The formation energy, volume per atom and density below were calculated for 19 crystals that contain tin with PBE+D3(BJ), using VASP.

| crystal | structure | formation energy (eV/atom) | volume per atom (Å³) | density (g/cm³) |
|---|---|---|---|---|
| SnSiO4 | C2 | -2.060 | 17.42 | 3.349 |
| NaSn2 | Fmmm | -0.157 | 26.58 | 5.423 |
| Sn2Se3S | P2/m | -0.402 | 24.84 | 5.641 |
| WSnSeS3 | Pm | -0.365 | 21.15 | 6.250 |
| ReSnSe3S | P3m1 | -0.088 | 21.56 | 7.366 |
| PtSnSe3S | Pm | -0.407 | 21.80 | 7.399 |
| HgSnSe2 | P-6m2 | -0.092 | 32.81 | 6.038 |
| TiSn3S8 | P-3m1 | -0.723 | 21.49 | 4.252 |
| NbSn2SeS5 | P3m1 | -0.645 | 21.56 | 4.875 |
| HfSnPbC | Pmm2 | 0.371 | 23.17 | 9.252 |
| MgSn2PbO4 | I4mm | -1.542 | 18.08 | 6.119 |
| VMo2SnS8 | P-6m2 | -0.725 | 18.17 | 4.707 |
| SnTe | R-3m | -0.248 | 32.21 | 6.350 |
| GaGeSnSb3S8 | Pm | -0.275 | 23.71 | 4.417 |
| Sn4TeSeS6 | Pm | -0.429 | 24.26 | 4.985 |
| W3SnSe4S4 | Pmm2 | -0.461 | 20.12 | 7.664 |
| TaSnTeS3 | P3m1 | -0.484 | 22.02 | 6.579 |
| CdSn5O6 | Cm | -1.282 | 17.36 | 6.393 |
| HfSn2S6 | C2/m | -0.876 | 22.41 | 5.008 |

In most cases, a crystal with a higher formation energy also has a larger volume per atom. ReSnSe3S and Sn4TeSeS6 are an exception. With -0.088 eV/atom against -0.429 eV/atom, ReSnSe3S has the higher formation energy, yet its volume per atom of 21.56 Å³ is smaller than the 24.26 Å³ of Sn4TeSeS6.